**Calculated density of states near the Fermi level and change in volume per atom of point defects in crystals that contain tungsten**

For 9 point defects in crystals that contain tungsten I have computed the density of states near the Fermi level and change in volume per atom with PBEsol, using VASP 6.6.1. The results are collected in the table below.

```
crystal  crystal structure                                             defect  DOS within 0.4 eV of the Fermi level (states/eV per atom)  change in volume (%)
WN                 WC type  12.5% O, +0.8% biaxial strain in the (0001) plane                                                       0.49                  2.12
Ni3W2Si           P6_3/mmc                                             25% Nb                                                       1.03                  1.87
TaWMoN3               P3m1                         Hf-doped, cell of 24 atoms                                                       0.38                  0.99
YTaW4                F-43m                         Nb-doped, cell of 24 atoms                                                       0.48                  0.09
W2C                  P-31m                                           5.56% Ti                                                       0.51                 −0.16
Zr3W3C5                 Cm                                           11.1% Hf                                                       0.36                 −0.27
FeW3                 Fm-3m                         Ru-doped, cell of 32 atoms                                                       0.82                 −0.51
HfWO4               P4/mmm                         Nb-doped, cell of 24 atoms                                                       0.77                 −0.52
WMo2             CdI2 type                                           11.1% Cr                                                       0.63                 −1.07
```

Of the crystals in the table, Ni3W2Si with 25% Nb has the highest density of states near the Fermi level, 1.03 states/eV per atom, and Zr3W3C5 with 11.1% Hf the lowest, 0.36 states/eV per atom. Between density of states near the Fermi level and change in volume per atom the table shows no evident connection.